# Table of lattice parameter a and density for crystals of space group Pm-3n

Here are calculated lattice parameter a and density for 9 crystals of space group Pm-3n. The calculations were done with r2SCAN in the unnamed plane-wave code.

```
crystal,a (Å),density (g/cm³)
ZnNi3O4,5.29,6.86
ZnPd3O4,5.69,8.10
Cu3As,4.70,8.49
Zr3Au,5.51,9.35
Ga3Au,5.23,9.41
In3Au,5.74,9.49
AlRu3,4.81,9.88
Ga3Pt,5.00,10.73
Tl3Au,5.99,12.49
```

Of all entries, Tl3Au has the highest density, at 12.49 g/cm³, and ZnNi3O4 has the lowest, at 6.86 g/cm³. Knowing the density of a crystal here tells you little about its lattice parameter a.

For the crystals that contain gold, 4 in all, the density averages 10.19 g/cm³. For the remaining ones it averages 8.81 g/cm³. Down the group, the density rises each time: Ga3Au 9.41 g/cm³, In3Au 9.49 g/cm³, Tl3Au 12.49 g/cm³.